Single layers: mean nearest-neighbour distance and work function

The mean nearest-neighbour distance and work function shown here were calculated for 10 single layers with GPAW 26.7.0 at the PBEsol level.

| crystal | mean nearest-neighbour distance (Å) | work function (eV) |
|---|---|---|
| IrO2 | 2.00 | 6.3 |
| HfSiTe | 2.74 | 4.7 |
| Ge2Sb2Te | 2.64 | 4.5 |
| AgF2 | 2.07 | 6.9 |
| Sr2CuI2O2 | 2.55 | 6.1 |
| ReMoTe4 | 2.68 | 4.4 |
| Ge2Bi2Te | 2.68 | 4.2 |
| MgB12 | 1.73 | 5.8 |
| Y3I2Cl | 2.84 | 4.5 |
| AlSb | 2.79 | 4.2 |

Mean nearest-neighbour distance and work function mostly change in opposite directions, with larger mean nearest-neighbour distances going along with smaller work functions. Y3I2Cl and Ge2Bi2Te go against this. Y3I2Cl has the larger mean nearest-neighbour distance (2.84 Å against 2.68 Å), yet its work function, 4.5 eV, is larger than that of Ge2Bi2Te, 4.2 eV. The mean work function is 4.5 eV among the 4 crystals that contain tellurium and 5.6 eV among the others.